**Computed electron affinity, minimum direct gap and effective hole mass of selected sheets that contain selenium**

For 8 sheets that contain selenium, the electron affinity, minimum direct gap and effective hole mass were calculated with PBE+D3(BJ) using GPAW. The results are given in the table.

| crystal | form | electron affinity (eV) | minimum direct gap (eV) | hole mass (mₑ) |
|---|---|---|---|---|
| WMoSe4 | 4 layers | 4.0 | 1.167 | 0.860 |
| ZrSnSe3S | single layer | 5.2 | 0.996 | 0.294 |
| Hf2SnSe3S3 | 2 layers | 5.5 | 0.858 | 0.229 |
| Hf2SeS3 | single layer | 5.1 | 0.900 | 0.219 |
| ZrHf2Se4S2 | single layer | 5.0 | 0.690 | 0.193 |
| Zr2Se3S | 2 layers | 5.3 | 0.398 | 0.187 |
| ZrHf3Se8 | 2 layers | 5.1 | 0.365 | 0.176 |
| ZrHfSe4 | single layer | 5.1 | 0.416 | 0.172 |

Crystals with a larger effective hole mass tend to have a larger minimum direct gap, although not without exception. An exception is Hf2SnSe3S3: its effective hole mass is larger than that of Hf2SeS3 (0.229 mₑ against 0.219 mₑ), yet its minimum direct gap is smaller (0.858 eV against 0.900 eV). The effective hole mass ranges from 0.172 mₑ for ZrHfSe4 to 0.860 mₑ for WMoSe4. The 5 crystals that contain hafnium have a mean effective hole mass of 0.198 mₑ, compared with 0.447 mₑ for the others.